We calculated the maximum atomic spin moment, density of states near the Fermi level and degree of spin polarisation near the Fermi level of 8 crystals that contain tellurium with AM05. The runs were done in Quantum ESPRESSO. The table shows the results. Before these calculations, the structures were relaxed with PBEsol.

| crystal | structure | max. spin moment of an atom (μB) | DOS within 0.2 eV of the Fermi level (states/eV per atom) | degree of spin polarisation (%) |
|---|---|---|---|---|
| MnCoTeSe | P3m1 | 3.3 | 0.845 | 19.2 |
| Mn4Te3Se | P-6m2 | 3.6 | 0.879 | 26.1 |
| V2TeSe | P-6m2 | 1.7 | 0.791 | 36.1 |
| CrCoTe2 | P-3m1 | 3.1 | 0.791 | 13.8 |
| MnCrTe2 | P-3m1 | 3.6 | 0.645 | 4.2 |
| CrNiTe2 | P-3m1 | 2.7 | 0.665 | 34.9 |
| Fe4Te3Se | P-6m2 | 1.9 | 0.972 | 26.7 |
| CrFeTe2 | P-3m1 | 2.9 | 0.496 | 61.4 |

Crystals with a higher degree of spin polarisation near the Fermi level mostly have a smaller maximum atomic spin moment. One exception is Mn4Te3Se. It has a higher degree of spin polarisation near the Fermi level than CrCoTe2 (26.1 % against 13.8 %), but a larger maximum atomic spin moment (3.6 μB against 3.1 μB). The mean degree of spin polarisation near the Fermi level is 16.5 % for the crystals that contain manganese. There are 3 of them. The mean for all other crystals is 34.6 %.